Listed here are 7 crystals of space group R-3m that contain oxygen together with their band gap, maximum atomic spin moment and lattice parameter a, which were computed with RPBE using SIESTA 5.4.2. The column of mean atomic masses is taken from the formulas and does not come from the calculations.

<table>
<tr><th>crystal</th><th>band gap (eV)</th><th>max. spin moment of an atom (μB)</th><th>mean atomic mass (u)</th><th>a (Å)</th></tr>
<tr><td>MnO</td><td>0.97</td><td>4.379</td><td>35</td><td>3.214</td></tr>
<tr><td>MnCoO2</td><td>0.00</td><td>4.397</td><td>36</td><td>3.086</td></tr>
<tr><td>NiO</td><td>1.00</td><td>1.416</td><td>37</td><td>3.005</td></tr>
<tr><td>NiAg2O2</td><td>0.00</td><td>0.601</td><td>61</td><td>2.970</td></tr>
<tr><td>CoNiO2</td><td>0.00</td><td>2.443</td><td>37</td><td>2.953</td></tr>
<tr><td>CoAg2O2</td><td>0.00</td><td>0.193</td><td>61</td><td>2.922</td></tr>
<tr><td>CoO</td><td>0.00</td><td>2.403</td><td>37</td><td>2.886</td></tr>
</table>

The lattice parameter a and the mean atomic mass tend to move in opposite directions: where the lattice parameter a is larger, the mean atomic mass is mostly lower. The tendency does not hold for every pair. NiAg2O2 has the larger lattice parameter a (2.970 Å against 2.886 Å for CoO), yet its mean atomic mass of 61 u is higher than that of CoO, at 37 u. Among the 4 crystals that contain cobalt, the lattice parameter a averages 2.962 Å, whereas the others give a mean of 3.063 Å.